Crystals that contain fluorine, with volume per atom and band gap

Listed: volume per atom and band gap of 14 crystals that contain fluorine, computed with PBE+D3(BJ) in the unnamed code. No calculation was needed for the mean atomic mass, which follows directly from the formula.

\begin{tabular}{lrrr}
\hline
crystal & mean atomic mass (u) & volume per atom (Å³) & band gap (eV) \\
\hline
BeF (R-3m) & 14.0 & 8.90 & 0.0 \\
PF2 (P6/mmm) & 23.0 & 11.28 & 0.0 \\
OF3 (Im-3m) & 18.2 & 11.71 & 0.0 \\
NaF (rock salt) & 21.0 & 12.39 & 6.3 \\
CdF2 (P6\_3mc) & 50.1 & 13.80 & 2.9 \\
H2CClF (P2\_1) & 13.7 & 14.07 & 6.0 \\
CaF4 (I4/mmm) & 23.2 & 14.64 & 0.0 \\
CaF4 (Im-3m) & 23.2 & 15.44 & 0.0 \\
HgF2 (CdI2 type) & 79.5 & 15.90 & 1.0 \\
CaF2 (CdI2 type) & 26.0 & 15.98 & 6.6 \\
BaMgPF (P4/nmm) & 52.9 & 21.66 & 1.8 \\
BaMgAsF (P4/nmm) & 63.9 & 22.71 & 1.6 \\
BaMgSbF (P4/nmm) & 75.6 & 25.41 & 1.2 \\
Cl3F (P2/m) & 31.3 & 25.78 & 0.8 \\
\hline
\end{tabular}

- The largest volume per atom is found for Cl3F (25.78 Å³), the smallest for BeF (8.90 Å³).
- Where the mean atomic mass is higher, the volume per atom is usually larger as well.
- Compare HgF2 (mean atomic mass 79.5 u, volume per atom 15.90 Å³) with Cl3F (mean atomic mass 31.3 u, volume per atom 25.78 Å³). HgF2 has the higher mean atomic mass, yet the smaller volume per atom.
- The 3 crystals that contain magnesium have a mean volume per atom of 23.26 Å³, the others a mean of 14.54 Å³.
- For the series BaMgPF 21.66 Å³, BaMgAsF 22.71 Å³, BaMgSbF 25.41 Å³, one element is replaced by the next heavier member of its group each time. The volume per atom rises at every step.